Computed effective electron mass and effective hole mass of crystals that contain arsenic

The effective electron mass and effective hole mass given here for 11 crystals that contain arsenic were obtained by calculation, using PBE as implemented in GPAW. The geometries were not relaxed with the method used for the values here, but with PBEsol. Unlike the other columns, the mean atomic mass was not calculated but taken from the formula of each crystal.

```
crystal	structure	electron mass (mₑ)	hole mass (mₑ)	mean atomic mass (u)
Ga4InAs2P3	P1	0.071	0.2	63.65
AlGa2InAs2P2	Pm	0.089	0.2	61.63
AlIn2AsP2	I-4m2	0.085	0.2	65.58
AlInAsP	Pmm2	0.108	0.2	61.92
Al3Ga3Sb2As2P2	Pm	0.158	0.2	62.12
Al2SbAs	R3m	0.102	0.2	62.66
Al3InSbAs3	Ima2	0.088	0.2	67.79
TlAsI4	Cmmm	0.238	0.3	131.15
TaCu3As2I2	Cc	1.294	0.6	96.90
SiAs2O7	P2_1/c	0.449	2.4	28.99
SiAsPO7	P2_1	0.578	2.4	24.60
```

In most cases, a crystal whose effective electron mass is larger also has an effective hole mass that is larger, although there are exceptions. TaCu3As2I2 and SiAs2O7 go against this tendency. The effective electron mass of TaCu3As2I2 (1.294 mₑ) is larger than that of SiAs2O7 (0.449 mₑ), yet its effective hole mass (0.6 mₑ) is smaller than the effective hole mass of SiAs2O7 (2.4 mₑ).